With PBEsol in FLEUR MaX-R8.1, the Fermi velocity and density of states near the Fermi level were calculated for 10 crystals of three elements. The table collects the results. The geometries come from an earlier relaxation with PBE.

| crystal | structure | mean Fermi velocity (×10⁵ m/s) | DOS within 0.2 eV of the Fermi level (states/eV per atom) |
|---|---|---|---|
| CuAuO2 | R-3m | 3.272 | 0.496 |
| VMoC | P3m1 | 4.570 | 0.491 |
| Cd2BiCl | R-3m | 6.865 | 0.330 |
| GaAuS2 | C2/m | 5.639 | 0.297 |
| FeCuRe2 | Pmm2 | 3.613 | 0.771 |
| Zr2CuOs | P4/mmm | 3.275 | 0.805 |
| MnFePt2 | I-4m2 | 2.995 | 0.821 |
| FeCoPt2 | Pmmm | 2.993 | 1.034 |
| WMoSb2 | P-6m2 | 4.892 | 0.528 |
| La2ZnAu | P4/mmm | 3.363 | 0.940 |

Across the table, a lower Fermi velocity is mostly found in crystals whose density of states near the Fermi level is higher. For FeCuRe2 and CuAuO2 the tendency is reversed: density of states near the Fermi level 0.771 states/eV per atom against 0.496 states/eV per atom, Fermi velocity 3.613 ×10⁵ m/s against 3.272 ×10⁵ m/s, so FeCuRe2 has the higher density of states near the Fermi level but the higher Fermi velocity.